Calculated outward shift of the neighbours, maximum gap near the Fermi level and maximum shift of a host atom of point defects in crystals that contain magnesium

The following table holds 10 point defects in crystals that contain magnesium. For each of them the outward shift of the neighbours, maximum gap near the Fermi level and maximum shift of a host atom were calculated with PBEsol, and the program used was the unnamed code.

```
crystal      crystal structure                                                defect  mean outward shift of neighbours (Å)  max. gap near the Fermi level (eV)  max. shift of a host atom (Å)
MgZn4Te2Se3                 Cm  Se vacancy (next to 2 Mg and 2 Zn), cell of 29 atoms                                  −0.4                                 1.3                           0.68
MgZnSe2                    R3m  Se vacancy (next to 3 Mg and 1 Zn), cell of 27 atoms                                  −0.4                                 1.6                           0.59
MgZn2Te3                  Imm2  Te vacancy (next to 2 Mg and 2 Zn), cell of 29 atoms                                  −0.3                                 1.6                           0.87
MgZn4SeS4                  R3m             S vacancy (site 1 of 4), cell of 29 atoms                                  −0.3                                 1.5                           0.54
MgZnCdTe3                 P3m1     Zn-on-Mg antisite (site 2 of 2), cell of 48 atoms                                  −0.1                                 1.0                           0.12
Mg3Zn2O5                  R-3m   O vacancy (next to 3 Mg and 3 Zn), cell of 39 atoms                                   0.0                                 1.3                           0.12
MgZnSi2N4                   Pc                   Zn-on-Mg antisite, cell of 32 atoms                                   0.0                                 3.4                           0.04
Mg2GeSnO6                   R3             O vacancy (site 2 of 2), cell of 39 atoms                                   0.0                                 2.1                           0.15
Mg4ZnCdO6                   Pm            Mg vacancy (site 2 of 4), cell of 23 atoms                                   0.1                                 2.3                           0.18
MgGaInTe4                  I-4                   In-on-Ga antisite, cell of 35 atoms                                   0.2                                 1.2                           0.16
```

If we sort the crystals by outward shift of the neighbours, their maximum gap near the Fermi level follows no clear pattern.